### Table of density, formation energy and mean nearest-neighbour distance for crystals of space group C2/m

Each row of the table is one of 9 crystals of space group C2/m, with its density, formation energy and mean nearest-neighbour distance as obtained from PET-OMat-S calculations in UPET 0.3.1.

| crystal | density (g/cm³) | formation energy (eV/atom) | mean nearest-neighbour distance (Å) |
|---|---|---|---|
| NaY2ScS4 | 3.778 | -1.885 | 2.697 |
| Al2NiS4 | 3.412 | -0.772 | 2.381 |
| Zr2HfSn3N8 | 7.186 | -0.703 | 2.139 |
| Sn3Te2Se | 6.144 | -0.338 | 3.090 |
| FeGe | 7.651 | -0.100 | 2.436 |
| Ag2Au3Sn | 13.471 | -0.080 | 2.866 |
| Ta6Mo | 15.681 | -0.057 | 2.799 |
| CoNi2 | 9.050 | 0.004 | 2.458 |
| TaCu | 13.188 | 0.245 | 2.513 |

The highest formation energy in the table belongs to TaCu (0.245 eV/atom), and the lowest to NaY2ScS4 (-1.885 eV/atom). In this table, a higher density mostly goes along with a higher formation energy.

This does not hold for Ag2Au3Sn and CoNi2. Although Ag2Au3Sn has the higher density of the two (13.471 g/cm³ against 9.050 g/cm³), its formation energy is lower, at -0.080 eV/atom against 0.004 eV/atom. A further exception concerns Ta6Mo and TaCu. Ta6Mo has the higher density of the two (15.681 g/cm³ against 13.188 g/cm³), yet its formation energy of -0.057 eV/atom is lower than the 0.245 eV/atom of TaCu.